## Computed gap between filled and empty levels, substitution energy, distance to the site's neighbours and change in volume per atom for phosphorus-doped crystals that contain nitrogen

What follows are the calculated gap between filled and empty levels, substitution energy, distance to the site's neighbours and change in volume per atom of 10 phosphorus-doped crystals that contain nitrogen. The method was PBE, and the program was VASP 6.6.1.

```
crystal     crystal structure                     defect  gap between filled and empty levels (eV)  substitution energy (eV)  mean distance to neighbours (Å)  change in volume (%)
GaAlN2                  P-4m2  P-doped, cell of 32 atoms                                     1.764                     2.719                             2.23                   4.3
Ga5InN6                    R3  P-doped, cell of 24 atoms                                     0.971                     0.699                             2.31                   5.1
Ta3Al3N8                 R-3m  P-doped, cell of 28 atoms                                     0.290                     3.139                             2.31                   4.0
Al2Ga3InN6                 Cm  P-doped, cell of 24 atoms                                     0.944                     1.907                             2.28                   5.3
GaInN2                   P3m1  P-doped, cell of 36 atoms                                     0.000                     1.556                             2.35                   3.4
Al2GaN3                  P3m1  P-doped, cell of 48 atoms                                     1.681                     3.158                             2.18                   2.9
In4AsN3                 P-43m  P-doped, cell of 32 atoms                                     0.000                    −0.824                             2.57                   3.0
BN                   wurtzite  P-doped, cell of 36 atoms                                     4.234                     6.320                             1.79                   5.1
AlN                  wurtzite  P-doped, cell of 36 atoms                                     3.049                     3.954                             2.21                   4.1
TaNO                   P2_1/c  P-doped, cell of 24 atoms                                     0.285                     7.473                             2.45                   2.8
```

The 4 crystals that contain indium have a mean gap between filled and empty levels of 0.479 eV. The others average 1.884 eV. In most cases, the crystals with the larger distance to the site's neighbours show the smaller gap between filled and empty levels. The tendency does not hold for P-doped GaAlN2 and P-doped Al2GaN3. Of the two, P-doped GaAlN2 has the larger distance to the site's neighbours, at 2.23 Å compared with 2.18 Å. But its gap between filled and empty levels of 1.764 eV is larger than the 1.681 eV of P-doped Al2GaN3.

Each defect is neutral. Its energy counts atoms as exchanged with the pure elements.